For 15 crystals of space group P-3m1, the volume per atom and density were calculated in GPAW with LDA. The results are tabulated here. Mean atomic mass is taken from the formula, not from the calculations.

```
crystal     volume per atom (Å³)  density (g/cm³)  mean atomic mass (u)
HC                           6.1            1.777                     7
Y2MnNiO6                    11.6            5.539                    39
Co2NiSi6                    12.4            5.139                    38
Ti3NbAl2C2                  13.5            4.853                    39
LiVS2                       13.9            3.655                    31
Al6Co2Ni                    14.4            4.344                    38
LiTiS2                      14.8            3.329                    30
La2O3                       15.6            6.944                    65
SrAu2SnO4                   16.4            8.429                    83
Na2PtC2                     17.2            5.120                    53
Cs2ZrF6                     17.6            4.949                    52
Mg3As2                      20.3            3.640                    45
CaCd2Sb2                    26.6            6.342                   102
Bi2Se3                      27.9            7.788                   131
GeSn2Te3                    28.4            6.763                   115
```

In most cases, the volume per atom is larger where the mean atomic mass is higher. Compare Y2MnNiO6 and LiTiS2: mean atomic mass 39 u against 30 u, volume per atom 11.6 Å³ against 14.8 Å³. Despite the higher mean atomic mass, Y2MnNiO6 has the smaller volume per atom. GeSn2Te3 has the largest volume per atom in the table (28.4 Å³), and HC has the smallest volume per atom (6.1 Å³).